**Shear modulus and formation energy for a set of crystals of space group P4/mmm that contain tungsten**

Consider 11 crystals of space group P4/mmm that contain tungsten. For each of them, shear modulus and formation energy were calculated with PET-OMat-S, using UPET 0.3.1, and the results are collected in the table.

```json
[
  {"crystal": "TaRh6W", "shear modulus (GPa)": 148.14, "formation energy (eV/atom)": -0.427},
  {"crystal": "ReW3", "shear modulus (GPa)": 136.70, "formation energy (eV/atom)": 0.042},
  {"crystal": "Co6WMo", "shear modulus (GPa)": 123.85, "formation energy (eV/atom)": -0.026},
  {"crystal": "VAl2Fe4W", "shear modulus (GPa)": 113.26, "formation energy (eV/atom)": -0.338},
  {"crystal": "PdPtW6", "shear modulus (GPa)": 98.45, "formation energy (eV/atom)": 0.099},
  {"crystal": "AlCu2W", "shear modulus (GPa)": 82.61, "formation energy (eV/atom)": 0.050},
  {"crystal": "TiAl6W", "shear modulus (GPa)": 80.65, "formation energy (eV/atom)": -0.277},
  {"crystal": "TiNi2W", "shear modulus (GPa)": 70.03, "formation energy (eV/atom)": -0.134},
  {"crystal": "TiAl5WMo", "shear modulus (GPa)": 49.56, "formation energy (eV/atom)": -0.170},
  {"crystal": "Ti2CuW", "shear modulus (GPa)": 44.77, "formation energy (eV/atom)": -0.072},
  {"crystal": "MnW", "shear modulus (GPa)": 44.44, "formation energy (eV/atom)": 0.095}
]
```

At the top of the range stands TaRh6W, with a shear modulus of 148.14 GPa. At the bottom stands MnW, with 44.44 GPa. If the crystals are sorted by shear modulus, the formation energy column does not follow in any clear way. Splitting the table helps. For the 4 crystals that contain titanium, the mean shear modulus is 61.25 GPa, and for the remaining ones it is 106.78 GPa.